For 11 crystals of three elements I calculated the effective hole mass, minimum direct gap and volume per atom with vdW-DF-cx, using SIESTA. The results are in the table.

```
crystal               hole mass (mₑ)  minimum direct gap (eV)  volume per atom (Å³)
InAlSb2 (R3m)                   0.06                    0.339                32.583
Cd4TeSe3 (Cm)                   0.18                    0.466                29.701
AlInAs2 (R3m)                   0.10                    0.493                26.149
MgSnS2 (P4mm)                   0.27                    1.006                23.920
ScPdP (half-Heusler)            0.23                    1.151                17.626
WTeS (R3m)                      0.81                    1.483                21.253
MgSnO2 (P4mm)                   1.65                    1.812                17.482
ScB2N3 (Fmm2)                   1.04                    2.077                 9.698
ZrNCl (R-3m)                    0.92                    2.081                17.114
ScAgO2 (P6_3/mmc)               1.67                    2.551                13.709
K2NaCl3 (I4/mmm)                1.91                    5.136                28.808
```

- The smallest minimum direct gap belonged to InAlSb2 (0.339 eV) and the largest minimum direct gap to K2NaCl3 (5.136 eV).
- There was a general tendency for a larger minimum direct gap to go with a larger effective hole mass.
- This did not hold for ZrNCl compared with MgSnO2. With a larger minimum direct gap of 2.081 eV against 1.812 eV, ZrNCl still had a smaller effective hole mass, 0.92 mₑ against 1.65 mₑ.